## Change in volume per atom and substitution energy across platinum-doped crystals

What follows is a table of 9 platinum-doped crystals, each given with its change in volume per atom and substitution energy. None of these figures was measured: they come from calculations with MACE-MPA-0, carried out in MACE 0.3.16.

```
crystal     crystal structure                      defect  change in volume (%)  substitution energy (eV)
AlPd                CsCl type  Pt-doped, cell of 32 atoms                  0.03                     -0.23
W                         bcc  Pt-doped, cell of 32 atoms                  0.19                      0.89
IrRu                       Cm  Pt-doped, cell of 30 atoms                  0.32                      0.28
ScInCu2               Heusler  Pt-doped, cell of 32 atoms                  0.61                     -1.31
Al6CoCu2Ag               P3m1  Pt-doped, cell of 30 atoms                  0.94                     -2.18
ZnO               zinc blende  Pt-doped, cell of 32 atoms                  1.13                      4.81
MoN                    P6_3mc  Pt-doped, cell of 48 atoms                  1.14                      3.80
FeNi3                  I4/mmm  Pt-doped, cell of 32 atoms                  1.62                     -0.23
Co3NiSi8                 Pmmm  Pt-doped, cell of 24 atoms                  2.80                      0.40
```

Within this set, change in volume per atom and substitution energy vary without an evident link.

All defects are taken to be neutral. Their energies are given for atoms exchanged with the pure elements.